On the volume per atom and elastic constant C12 of crystals of space group P-6m2

We consider here 18 crystals of space group P-6m2, whose volume per atom and elastic constant C12 were computed with MACE-MPA-0 in MACE 0.3.16 and are listed in the table that follows.

\begin{tabular}{lrr}
\hline
crystal & volume per atom (Å³) & C12 (GPa) \\
\hline
Cd4As2Se & 31.08 & 40 \\
GaInBi2Se6 & 29.28 & 52 \\
SiSn & 27.63 & 47 \\
MnZnSe2 & 23.70 & 66 \\
NdGaGe & 22.23 & 49 \\
Zn2TeSe & 21.70 & 59 \\
Mg2Cd2AgAu & 20.03 & 92 \\
MgAg6P4 & 17.70 & 82 \\
TaPt4Ge & 16.16 & 255 \\
In2CO & 15.69 & 95 \\
Pd4PtGe & 15.58 & 216 \\
LiZn7 & 14.70 & 48 \\
Ru4SiGe & 13.71 & 367 \\
HfTaNb2C4 & 13.38 & 321 \\
Ni2Pd2SiGe & 13.10 & 177 \\
Cu6PtIr & 12.79 & 146 \\
Y2CrCoO6 & 12.73 & 116 \\
Sc2ZnSnO6 & 12.52 & 173 \\
\hline
\end{tabular}

The extremes of elastic constant C12 are found in Ru4SiGe (367 GPa) and Cd4As2Se (40 GPa). There is a general tendency for the elastic constant C12 to be lower in those crystals whose volume per atom is larger. Compare Mg2Cd2AgAu with LiZn7. With 20.03 Å³ against 14.70 Å³, Mg2Cd2AgAu has a larger volume per atom, yet its elastic constant C12 of 92 GPa is higher than the 48 GPa of LiZn7. The tendency is also broken by TaPt4Ge and Y2CrCoO6. Of the two, TaPt4Ge has the larger volume per atom, 16.16 Å³ as against 12.73 Å³, while its elastic constant C12 (255 GPa) is nonetheless higher than that of Y2CrCoO6 (116 GPa). Those crystals that contain germanium, 5 in number, average 213 GPa in elastic constant C12, whereas the rest average 103 GPa.